For 7 crystals that contain zirconium, I calculated the minimum direct gaps with PBE+D3(BJ) as implemented in VASP. The results are collected in the following table. The mean atomic mass follows from the formula alone and is not a result of the calculations.

| crystal | structure | mean atomic mass (u) | minimum direct gap (eV) |
|---|---|---|---|
| ZrS2 | I4_1/amd | 51.8 | 0.5 |
| ZrPbS2F2 | P4mm | 66.8 | 1.8 |
| ZrSeS | P6_3mc | 67.4 | 1.2 |
| Zr3Se4S2 | P-3m1 | 72.6 | 0.9 |
| ZrHfSe2S2 | C2/m | 82.0 | 0.3 |
| CaLi2ZrO4 | P-3m1 | 26.1 | 0.4 |
| ZrPCl | P3m1 | 52.5 | 1.9 |

I could not identify a clear trend linking the minimum direct gaps to the mean atomic masses in this set. In this set, the minimum direct gap is largest for ZrPCl and smallest for ZrHfSe2S2.